Worked example: density, formation energy and mean nearest-neighbour distance of crystals of space group Fm-3m

Here 9 crystals of space group Fm-3m are compared by their density, formation energy and mean nearest-neighbour distance, each value calculated with MACE-MPA-0 as implemented in MACE 0.3.16.

| crystal | density (g/cm³) | formation energy (eV/atom) | mean nearest-neighbour distance (Å) |
|---|---|---|---|
| KLaTa2O6 | 7.996 | -2.91 | 2.1883 |
| BaSrHf2O6 | 7.744 | -3.52 | 2.2595 |
| Ca2HfGeO6 | 5.834 | -2.91 | 2.0834 |
| Sr2CaOsO6 | 5.799 | -2.38 | 2.1622 |
| Sr2SiGeO6 | 5.761 | -2.61 | 2.0105 |
| FeSn2H6 | 5.220 | 0.23 | 1.8328 |
| Ga8P7N | 5.132 | 0.02 | 2.4665 |
| KScTi2O6 | 3.974 | -2.81 | 2.0912 |
| Mg2Sc6C | 2.772 | -0.19 | 2.4867 |

As a rule, though not without exceptions, a higher formation energy goes with a lower density in this table. Sr2CaOsO6 runs against this trend. Its formation energy is higher than that of KScTi2O6 (-2.38 eV/atom against -2.81 eV/atom), yet its density is higher (5.799 g/cm³ against 3.974 g/cm³). Averaged over the 6 crystals that contain oxygen, the density comes to 6.185 g/cm³, compared with 4.375 g/cm³ for the rest. Of all entries, KLaTa2O6 shows the highest density (7.996 g/cm³), while Mg2Sc6C shows the lowest (2.772 g/cm³). Calculations of this kind do not show whether all of these crystals can be made, and some of them exist only on paper.